We calculate the minimum direct gaps of 12 crystals that contain silicon with r2SCAN, running GPAW 26.7.0, and collect the results in this table. We take the crystal structures from relaxations carried out with PBE. The mean atomic mass column needs only the formula of each crystal, not a calculation.

```
crystal    structure  minimum direct gap (eV)  mean atomic mass (u)
Si2Sn           P3m1                     0.25                  58.3
FeSi           P2_13                     0.33                  42.0
HfSi3O8         P2/m                     2.38                  32.6
Si11Pb            Cm                     0.22                  43.0
LaNbSi2O8      I-4m2                     2.69                  34.7
HfSiC2          P3m1                     1.53                  57.6
Si2SnCO8          P3                     3.28                  26.2
HfSi2SnO8      I-4m2                     3.33                  40.1
SiO2          P6_222                     6.40                  20.0
SiO2          rutile                     6.08                  20.0
CdSiO3          C2/m                     2.71                  37.7
SiGe3           P3m1                     0.19                  61.5
```

SiGe3 shows the smallest minimum direct gap (0.19 eV), while SiO2 (P6_222) shows the largest (6.40 eV). The data show a tendency for the mean atomic mass to fall as the minimum direct gap rises, so crystals with a larger minimum direct gap mostly show a lower mean atomic mass. The tendency does not hold for HfSi2SnO8 and HfSi3O8. Although HfSi2SnO8 has a larger minimum direct gap (3.33 eV, against 2.38 eV for HfSi3O8), its mean atomic mass of 40.1 u is higher than the 32.6 u of HfSi3O8. The 7 crystals that contain oxygen have a mean minimum direct gap of 3.84 eV. The others average 0.50 eV.